Crystals that contain titanium and their calculated band gap and effective electron mass

Using VASP 6.6.1 at the rSCAN level, the band gap and effective electron mass were computed for 16 crystals that contain titanium, and the table below reports them. Structural relaxation was carried out earlier with r2SCAN, and the relaxed structures served as input for these calculations. No calculation is needed for the mean atomic mass, since it follows from the formula alone.

```
crystal	structure	band gap (eV)	mean atomic mass (u)	electron mass (mₑ)
TiSiO4	I4_1md	1.99	23.3	2.23
SrTiAl2O6	R32	2.08	28.5	1.51
SrTiAl2O6	P4/mmm	0.54	28.5	0.98
SrCaTi2O6	P4/mmm	2.28	31.9	0.60
SrCaTi2O6	Fm-3m	2.28	31.9	0.59
BaTiAl2O6	P4/mmm	0.56	33.5	1.05
BaCaTi2O6	Fm-3m	2.21	36.9	0.61
TiRuO3	R3c	0.63	39.4	1.46
Sr2ZrTiO6	Pmm2	2.82	41.0	1.93
Ba2SrTi3O9	Amm2	2.40	43.3	0.73
Ba2SrTi3O9	Cmmm	2.14	43.3	0.63
Ba2SrTi3O9	Cm	2.54	43.3	0.92
BaSrZrTiO6	Pmm2	2.76	46.0	2.21
Sr2HfTiO6	Pmm2	2.66	49.8	1.35
ZrTi2Pb3O9	P4/mmm	1.96	63.5	0.79
TiSnPb2O6	I4mm	2.92	67.7	0.34
```

The largest effective electron mass in this set belongs to TiSiO4 (2.23 mₑ), and the smallest effective electron mass belongs to TiSnPb2O6 (0.34 mₑ). The values for mean atomic mass and effective electron mass appear unrelated in this table. For the 3 entries that contain zirconium, the effective electron mass averages 1.64 mₑ, compared with 1.00 mₑ for all other entries. These calculations leave open whether all the crystals can be made, since some of them have so far existed only on paper.